### Computed change in volume per atom, distance to the site's neighbours and density of states near the Fermi level of point defects in crystals that contain nitrogen

For 10 point defects in crystals that contain nitrogen, we calculated the change in volume per atom, distance to the site's neighbours and density of states near the Fermi level with r2SCAN in VASP, and the results are collected below.

```
crystal    crystal structure                      defect  change in volume (%)  mean distance to neighbours (Å)  DOS within 0.4 eV of the Fermi level (states/eV per atom)
ZrHf3C2N2               Pmm2                     12.5% O                 0.153                            2.376                                                       0.22
TiN                rock salt                    12.5% Sc                 2.143                            2.171                                                       0.40
Ti3CN2                 P-3m1                    16.7% Hf                 3.842                            2.231                                                       0.35
YIn3N4                 Pm-3m  Ge-doped, cell of 32 atoms                 4.852                            2.584                                                       0.20
ScN                rock salt   S-doped, cell of 32 atoms                 3.126                            2.426                                                       0.07
TaVWN3                   P-6                      25% Nb                −0.018                            2.146                                                       0.53
TaNbN2                  P3m1                    16.7% Mo                −0.424                            2.180                                                       0.23
ZrHf3N4                Pm-3m   O-doped, cell of 32 atoms                 0.224                            2.368                                                       0.29
HfTi3C2N2               Pmmm                     12.5% O                 0.276                            2.295                                                       0.27
TiMo3CN3                P3m1                     16.7% W                 0.301                            2.124                                                       0.48
```

- In this set, TiMo3CN3 with 16.7% W has the smallest distance to the site's neighbours, at 2.124 Å, and Ge-doped YIn3N4 the largest distance to the site's neighbours, at 2.584 Å.
- There is a general tendency here: where the distance to the site's neighbours is larger, the density of states near the Fermi level is usually lower.
- One exception is O-doped ZrHf3N4 against TaNbN2 with 16.7% Mo: O-doped ZrHf3N4 has the larger distance to the site's neighbours (2.368 Å against 2.180 Å), yet its density of states near the Fermi level is higher, at 0.29 states/eV per atom compared with 0.23 states/eV per atom.
- The mean distance to the site's neighbours is 2.205 Å for the 4 crystals that contain titanium and 2.347 Å for all the others.